Calculated density and volume per atom of crystals of space group P6/mmm that contain arsenic

Calculated with PBE in the unnamed code, the density and volume per atom of 13 crystals of space group P6/mmm that contain arsenic are collected in the table below. The mean atomic mass is not a calculated result but follows from the formula.

```
crystal     mean atomic mass (u)  density (g/cm³)  volume per atom (Å³)
Rb3AlAs2                    72.2              1.8                 65.14
La2SbAs3                   104.1              3.7                 46.86
SbAs2                       90.5              3.7                 40.11
Sn3As                      107.8              5.3                 33.77
In2BAs3                     77.5              4.0                 32.38
Ge2As3                      74.0              4.2                 29.19
InSb2As3                    97.2              5.6                 28.99
Sc2SbAs                     71.6              4.2                 28.35
AsTe2                      110.0              7.0                 26.11
ScAl2Sb2As                  69.6              5.0                 23.31
InAs                        94.9              6.8                 23.19
AlAs4                       65.3              4.9                 22.03
BAs2                        53.6              5.4                 16.36
```

Where the density is higher, the volume per atom is usually smaller. Compare InSb2As3 and AlAs4. Although the density of InSb2As3 is higher (5.6 g/cm³ against 4.9 g/cm³), its volume per atom (28.99 Å³) is larger than the 22.03 Å³ of AlAs4. In spite of the larger volume per atom of InSb2As3, its atoms weigh 97.2 u on average against 65.3 u for AlAs4, and this makes InSb2As3 the denser crystal. Among these crystals, AsTe2 has the highest density, at 7.0 g/cm³, while Rb3AlAs2 has the lowest, at 1.8 g/cm³.